The table below lists the gap between filled and empty levels, defect formation energy, outward shift of the neighbours and maximum shift of a host atom of 8 point defects in crystals that contain silicon, which we calculate with PBE in VASP.

```
crystal   crystal structure                                                                      defect  gap between filled and empty levels (eV)  defect formation energy (eV)  mean outward shift of neighbours (Å)  max. shift of a host atom (Å)
Si5Ge                Cmc2_1                                  Si vacancy (site 5 of 5), cell of 35 atoms                                     0.000                          3.29                                  −0.1                           0.49
SiC                     R3m                                  Si vacancy (site 1 of 5), cell of 39 atoms                                     0.465                          6.22                                   0.3                           0.32
SiGeSn2                 R3m                                         Sn-on-Si antisite, cell of 28 atoms                                     0.000                         −0.15                                   0.2                           0.17
Si5Sn                  P31m                                  Si vacancy (site 5 of 5), cell of 35 atoms                                     0.000                          3.19                                   0.0                           0.15
CoSi                  P2_13                                         Si-on-Co antisite, cell of 32 atoms                                     0.000                          4.82                                   0.0                           0.15
TiSiO4                 Cmmm  Si-on-Ti antisite, −2% biaxial strain in the (001) plane, cell of 24 atoms                                     1.280                          1.39                                  −0.1                           0.14
Si3Ge3N8                P-6                                         Ge-on-Si antisite, cell of 28 atoms                                     2.985                          2.51                                   0.1                           0.09
Si2GeN4                  Pm                           Ge-on-Si antisite (site 1 of 4), cell of 28 atoms                                     3.436                          2.34                                   0.1                           0.08
```

The gap between filled and empty levels and the maximum shift of a host atom largely run against each other: a larger gap between filled and empty levels usually comes with a smaller maximum shift of a host atom. The tendency does not hold for the Si vacancy in SiC and the Si vacancy in Si5Sn. With 0.465 eV against 0.000 eV, the Si vacancy in SiC has the larger gap between filled and empty levels, yet its maximum shift of a host atom is larger: 0.32 Å against 0.15 Å.

Only neutral defects appear, and the reference for exchanged atoms is the pure elements.